The longitudinal speed of sound and density listed here for 15 crystals of space group Pmn2_1 are calculated values (PET-OMat-S, UPET).

| crystal | longitudinal speed of sound (km/s) | density (g/cm³) |
|---|---|---|
| In2SeS | 2.63 | 5.1 |
| NiMoSi2 | 6.53 | 6.8 |
| ScNbRu2Si2 | 6.38 | 7.1 |
| RuAsP | 6.46 | 7.2 |
| TiCoGe2 | 5.12 | 7.2 |
| Cd3WN4 | 4.59 | 7.6 |
| FeTeSe | 5.28 | 7.7 |
| Pd2SiGe | 4.86 | 8.2 |
| In6FeOs | 3.96 | 8.7 |
| HfTiNi2Sn2 | 4.98 | 8.8 |
| FeAuSi2 | 5.00 | 9.0 |
| Al2NiPt | 4.83 | 9.1 |
| CuAg2Sn | 3.39 | 9.3 |
| HfPtSi2 | 4.44 | 11.4 |
| NiRu5 | 6.41 | 11.7 |

Here the density gives no clear indication of the longitudinal speed of sound. NiRu5 has the highest density in the table (11.7 g/cm³), and In2SeS has the lowest density (5.1 g/cm³).